Computed ionisation energy and minimum direct gap of selected films with (110) faces that contain bromine

The table lists the ionisation energy and minimum direct gap of 9 films with (110) faces that contain bromine, calculated with PBEsol in VASP 6.6.1.

```
crystal	crystal structure	film	ionisation energy (eV)	minimum direct gap (eV)
Ti2SnBrN3(110)	P4/mmm	4.3 Å	5.305	0.425
AgBr(110)	–	14 Å, Ag at the surface	5.348	0.690
In2IBr(110)	Amm2	9.8 Å	4.849	1.413
Ag3IBr2(110)	I4/mmm	8.7 Å	5.253	1.605
Cs2PtBr4F2(110)	–	8 Å, F at the surface	5.823	1.651
NaBr(110)	rock salt	12.5 Å	5.976	3.644
Rb2IBr(110)	P4/mmm	7.1 Å	5.769	4.114
Li3Al3Br2F10(110)	–	9 Å, Br at the surface	7.352	4.566
Na2BrCl(110)	P4/mmm	8.7 Å	6.542	4.609
```

Crystals with a higher ionisation energy tend to have a larger minimum direct gap. For Ti2SnBrN3(110) and In2IBr(110) the trend does not hold: Ti2SnBrN3(110) has the higher ionisation energy (5.305 eV, 4.849 eV for In2IBr(110)), and its minimum direct gap of 0.425 eV is smaller than the 1.413 eV of In2IBr(110).